For 10 crystals of space group Pc, the table reports the mean nearest-neighbour distance and formation energy. All entries come from PET-OMat-S calculations that we run in UPET 0.3.1.

| crystal | mean nearest-neighbour distance (Å) | formation energy (eV/atom) |
|---|---|---|
| Mg2SiSnN4 | 1.918 | -0.767 |
| TaNbAsN | 2.179 | -0.527 |
| HfVS4 | 2.418 | -0.986 |
| Ga4SbAs2P | 2.462 | -0.285 |
| CsRbCl8 | 2.484 | -1.067 |
| Zn3Cd3Te2Se2S2 | 2.499 | -0.591 |
| AlGaInAs3 | 2.509 | -0.334 |
| Zn2Cd2Hg2Se3S3 | 2.510 | -0.487 |
| CsRbBr8 | 2.759 | -0.960 |
| CsRbI8 | 3.106 | -0.825 |

Ga4SbAs2P has the highest formation energy in the table (-0.285 eV/atom), and CsRbCl8 has the lowest formation energy (-1.067 eV/atom). Across the table, the mean nearest-neighbour distance gives no clear indication of the formation energy. HfVS4 and Ga4SbAs2P show that a similar mean nearest-neighbour distance (2.418 Å, 2.462 Å) does not imply a similar formation energy (-0.986 eV/atom, -0.285 eV/atom). Averaged over the 3 crystals that contain arsenic, the formation energy is -0.382 eV/atom. The other crystals give a mean of -0.812 eV/atom.